We calculated the density of states near the Fermi level and surface energy of 14 films with (11-20) faces with PBE, using VASP, and list them in the table.

```json
[
  {"crystal": "Si3GeSnC3(11-20)", "crystal structure": "P3m1", "film": "8.4 Å", "DOS within 0.2 eV of the Fermi level (states/eV per atom)": 0.22, "surface energy (J/m²)": 0.78},
  {"crystal": "HfTiCN(11-20)", "crystal structure": "R3m", "film": "7.9 Å", "DOS within 0.2 eV of the Fermi level (states/eV per atom)": 0.29, "surface energy (J/m²)": 3.03},
  {"crystal": "Al3Cu(11-20)", "crystal structure": "R-3m", "film": "7.1 Å", "DOS within 0.2 eV of the Fermi level (states/eV per atom)": 0.29, "surface energy (J/m²)": 0.96},
  {"crystal": "HfVWC3(11-20)", "crystal structure": "P3m1", "film": "9.4 Å", "DOS within 0.2 eV of the Fermi level (states/eV per atom)": 0.32, "surface energy (J/m²)": 2.71},
  {"crystal": "LaScH4(11-20)", "crystal structure": "R-3m", "film": "7.3 Å", "DOS within 0.2 eV of the Fermi level (states/eV per atom)": 0.34, "surface energy (J/m²)": 0.71},
  {"crystal": "MnB2(11-20)", "crystal structure": "P6/mmm", "film": "6.0 Å", "DOS within 0.2 eV of the Fermi level (states/eV per atom)": 0.36, "surface energy (J/m²)": 2.36},
  {"crystal": "HfTi3CN3(11-20)", "crystal structure": "R3m", "film": "4.6 Å", "DOS within 0.2 eV of the Fermi level (states/eV per atom)": 0.44, "surface energy (J/m²)": 2.96},
  {"crystal": "Al(11-20)", "crystal structure": "hcp", "film": "15.8 Å", "DOS within 0.2 eV of the Fermi level (states/eV per atom)": 0.44, "surface energy (J/m²)": 0.97},
  {"crystal": "BaNa9(11-20)", "crystal structure": "P-6m2", "film": "3.9 Å", "DOS within 0.2 eV of the Fermi level (states/eV per atom)": 0.63, "surface energy (J/m²)": 0.20},
  {"crystal": "MoN(11-20)", "crystal structure": "WC type", "film": "8.5 Å", "DOS within 0.2 eV of the Fermi level (states/eV per atom)": 0.63, "surface energy (J/m²)": 1.83},
  {"crystal": "CoAuAs2(11-20)", "crystal structure": "P-3m1", "film": "7.7 Å", "DOS within 0.2 eV of the Fermi level (states/eV per atom)": 0.65, "surface energy (J/m²)": 0.64},
  {"crystal": "ScV2BrN2(11-20)", "crystal structure": "P-6m2", "film": "7.8 Å", "DOS within 0.2 eV of the Fermi level (states/eV per atom)": 0.79, "surface energy (J/m²)": 0.58},
  {"crystal": "TaCu(11-20)", "crystal structure": "R-3m", "film": "7.0 Å", "DOS within 0.2 eV of the Fermi level (states/eV per atom)": 0.85, "surface energy (J/m²)": 1.90},
  {"crystal": "RuMo(11-20)", "crystal structure": "R-3m", "film": "8.3 Å", "DOS within 0.2 eV of the Fermi level (states/eV per atom)": 1.07, "surface energy (J/m²)": 2.46}
]
```

The surface energy does not follow the density of states near the Fermi level in any clear way here.